# Crystals of space group P-4m2: density and band gap

I calculated the density and band gap of 18 crystals of space group P-4m2 with r2SCAN in the unnamed code, and the table below lists the results.

```
crystal  density (g/cm³)  band gap (eV)
Al2GaN3             4.27            3.5
HfSiO4              7.30            3.2
Ga3AlN4             5.45            2.7
HfSnO4              8.84            2.6
SiC3                3.33            1.7
CdSiN2              5.95            1.5
GaAlAs2             4.48            1.5
GaInP2              4.47            1.4
Ga3InN4             6.39            1.2
Al4SbP3             2.97            1.0
Al2SbP              3.48            1.0
B2SbAs              5.72            0.9
Cd2TeSe             5.59            0.9
B2BiSb              7.58            0.8
Ga2SbP              4.99            0.6
SiGe3               4.63            0.6
B2BiAs              7.51            0.5
CdGeAs2             5.47            0.0
```

As far as I can tell, the density and the band gap vary independently in this table. Averaged over the 4 crystals that contain phosphorus, the density is 3.98 g/cm³. For the rest it is 5.89 g/cm³.